Listed below are the gap between filled and empty levels and defect formation energy of 11 point defects in crystals that contain tellurium, as obtained from calculations at the PBE+D3(BJ) level with SIESTA.

| crystal | crystal structure | defect | gap between filled and empty levels (eV) | defect formation energy (eV) |
|---|---|---|---|---|
| Al4TeSeS2 | P3m1 | Al vacancy (site 4 of 4), cell of 31 atoms | 0.00 | 0.691 |
| Ga2TeSe | Cm | Te vacancy (site 2 of 3), cell of 35 atoms | 0.61 | 2.215 |
| Sb4Te5S | P1 | Sb-on-Te antisite (site 2 of 5), cell of 30 atoms | 0.00 | 0.758 |
| Sb4Te5Se | R-3m | Sb vacancy (next to 3 Se and 3 Te), cell of 29 atoms | 0.00 | 1.787 |
| Ga8TeSe7 | P3m1 | Se vacancy (site 1 of 7), cell of 47 atoms | 0.15 | 2.932 |
| Hg3Te2Se | P3m1 | H interstitial, cell of 25 atoms | 0.00 | 1.014 |
| BiSbTe3 | – | Bi-on-Sb antisite, sheet, cell of 20 atoms | 1.02 | −0.264 |
| GaIn3Te2Se2 | P3m1 | Se-on-Te antisite (next to 3 In), cell of 32 atoms | 0.10 | −0.577 |
| ZnPbTeSe | R3m | Se vacancy, cell of 27 atoms | 0.34 | 1.664 |
| Ga3InTe2Se2 | P3m1 | In-on-Ga antisite (next to 1 Ga and 3 Te), cell of 32 atoms | 0.09 | 0.348 |
| Sb2TeSe2 | R-3m | H interstitial, +1% biaxial strain in the (0001) plane, cell of 36 atoms | 0.00 | 1.007 |

The highest defect formation energy in the table belongs to the Se vacancy in Ga8TeSe7, with 2.932 eV. At the other end of the range lies the Se-on-Te antisite in GaIn3Te2Se2, with −0.577 eV. No consistent tendency in the defect formation energy can be read from the gap between filled and empty levels for this set of crystals. Defect energies are given for neutral defects, taking the pure elements as the source and sink of exchanged atoms.